The effective hole mass, band gap and effective electron mass of crystals of four elements

For 12 crystals of four elements I calculated the effective hole mass, band gap and effective electron mass with PBEsol+D3(BJ), running the calculations in GPAW. The results are in the table that follows. The geometries were fixed in advance by a relaxation with r2SCAN, and these calculations used them as they were. The column for mean atomic mass needs no calculation. It follows from the formula of each crystal.

| crystal | structure | hole mass (mₑ) | band gap (eV) | mean atomic mass (u) | electron mass (mₑ) |
|---|---|---|---|---|---|
| Ga3InSbP3 | Cm | 0.1 | 0.391 | 67 | 0.066 |
| Ga6SbAsP4 | C222 | 0.1 | 0.757 | 62 | 0.089 |
| Al3In3As5P | Cm | 0.2 | 0.653 | 69 | 0.065 |
| AlInAg2Te4 | I-4 | 0.2 | 0.536 | 108 | 0.064 |
| Al4Sb2AsP | Pm | 0.2 | 0.389 | 57 | 0.125 |
| Al3In3AsP5 | Cm | 0.3 | 1.420 | 55 | 0.154 |
| Ag6SbPTe6 | R3m | 0.3 | 0.299 | 112 | 0.471 |
| ZnCd5SeS5 | P31m | 0.3 | 0.958 | 72 | 0.108 |
| In2CdSe2S2 | C2 | 0.3 | 1.122 | 81 | 0.142 |
| Cd5PbSe3S3 | P3m1 | 0.4 | 0.829 | 92 | 0.198 |
| Li8GeSnO8 | Amm2 | 1.5 | 3.250 | 21 | 0.578 |
| ZnIn2SnO6 | R3 | 1.9 | 1.223 | 51 | 0.173 |

A larger effective hole mass usually goes with a larger effective electron mass here. Compare AlInAg2Te4 with Ga6SbAsP4. Although AlInAg2Te4 has the larger effective hole mass, 0.2 mₑ against 0.1 mₑ, its effective electron mass of 0.064 mₑ is smaller than that of Ga6SbAsP4, 0.089 mₑ. Comparing ZnIn2SnO6 with Ag6SbPTe6 gives another exception. With 1.9 mₑ against 0.3 mₑ, the effective hole mass of ZnIn2SnO6 is larger, whereas its effective electron mass is smaller: 0.173 mₑ against 0.471 mₑ. The 6 crystals that contain indium have a mean effective electron mass of 0.111 mₑ, the others one of 0.262 mₑ. Of all the crystals here, Li8GeSnO8 has the largest effective electron mass (0.578 mₑ), while AlInAg2Te4 has the smallest (0.064 mₑ).